The maximum gap near the Fermi level and substitution energy in this table come from r2SCAN calculations in VASP 6.6.1 and cover 12 lead-doped crystals.

| crystal | crystal structure | defect | max. gap near the Fermi level (eV) | substitution energy (eV) |
|---|---|---|---|---|
| Sr2NbAlO6 | Fm-3m | Pb-doped, cell of 40 atoms | 1.970 | 9.259 |
| NaMgBO3 | C2/c | Pb-doped, cell of 36 atoms | 2.336 | 4.247 |
| Al2In3As5 | R3m | Pb-doped, cell of 40 atoms | 0.213 | 1.559 |
| Al4Ga2AsP5 | Cm | Pb-doped, cell of 36 atoms | 1.186 | 2.771 |
| KNa2BN2 | I4/mmm | Pb-doped, cell of 30 atoms | 1.287 | 3.077 |
| BaIn2O4 | P2_1/m | Pb-doped, cell of 28 atoms | 1.517 | 2.511 |
| AlAgO2 | Pna2_1 | Pb-doped, cell of 32 atoms | 1.298 | 7.125 |
| SiO2 | rutile | Pb-doped, cell of 48 atoms | 4.097 | 9.152 |
| Ag2O3 | Fdd2 | Pb-doped, cell of 30 atoms | 0.575 | -2.378 |
| GaAgO2 | R-3m | Pb-doped, cell of 52 atoms | 0.665 | 4.234 |
| InAgSe2 | I-42d | Pb-doped, cell of 32 atoms | 0.534 | 0.763 |
| BaCaTi2O6 | Amm2 | Pb-doped, cell of 40 atoms | 2.670 | 4.373 |

Maximum gap near the Fermi level ranges from 0.213 eV for Pb-doped Al2In3As5 up to 4.097 eV for Pb-doped SiO2. Sorting by maximum gap near the Fermi level puts the crystals roughly, but not exactly, in order of rising substitution energy. Pb-doped BaIn2O4 does not fit the trend. Compared with Pb-doped GaAgO2, its maximum gap near the Fermi level is larger (1.517 eV against 0.665 eV), while its substitution energy is lower (2.511 eV against 4.234 eV). The 4 crystals that contain silver have a mean maximum gap near the Fermi level of 0.768 eV. The others average 1.909 eV.

The defects are neutral, and their energies are for atoms exchanged with the pure elements.